### Ruthenium-doped crystals: distance to the site's neighbours and change in volume per atom

The table below lists the distance to the site's neighbours and change in volume per atom of 11 ruthenium-doped crystals, all calculated with PET-OMat-S in UPET.

```
crystal,crystal structure,defect,mean distance to neighbours (Å),change in volume (%)
RbOs2O6,Fd-3m,"Ru-doped, cell of 36 atoms",1.95,-0.28
Ta2O5,Cmmm,"Ru-doped, cell of 28 atoms",1.97,-0.81
TaAlPb2O6,P4/mmm,"Ru-doped, cell of 40 atoms",1.97,-0.94
MoN,P6_3mc,"Ru-doped, cell of 32 atoms",2.19,-0.30
TaNb2N3,P-6m2,"Ru-doped, cell of 24 atoms",2.33,-0.17
AlNi,CsCl type,"Ru-doped, cell of 32 atoms",2.54,0.96
GaSb,zinc blende,"Ru-doped, cell of 32 atoms",2.56,-0.70
LuFe2,cubic Laves,"Ru-doped, cell of 24 atoms",2.58,1.23
Re2MoSe4,P1,"Ru-doped, cell of 28 atoms",2.62,0.13
AlCo,WC type,"Ru-doped, cell of 36 atoms",2.63,0.87
ScFeGe,P-62m,"Ru-doped, cell of 27 atoms",2.64,0.27
```

The distance to the site's neighbours ranges from 1.95 Å for Ru-doped RbOs2O6 to 2.64 Å for Ru-doped ScFeGe. There is a general tendency in the table for the change in volume per atom to be larger when the distance to the site's neighbours is larger. The trend does not hold for Ru-doped Re2MoSe4 and Ru-doped AlNi. With 2.62 Å, Ru-doped Re2MoSe4 has the larger distance to the site's neighbours (against 2.54 Å for Ru-doped AlNi), but its change in volume per atom is smaller: 0.13 % against 0.96 %. Taking the 3 crystals that contain oxygen as one group and the rest as another, the mean distance to the site's neighbours comes to 1.96 Å and 2.51 Å.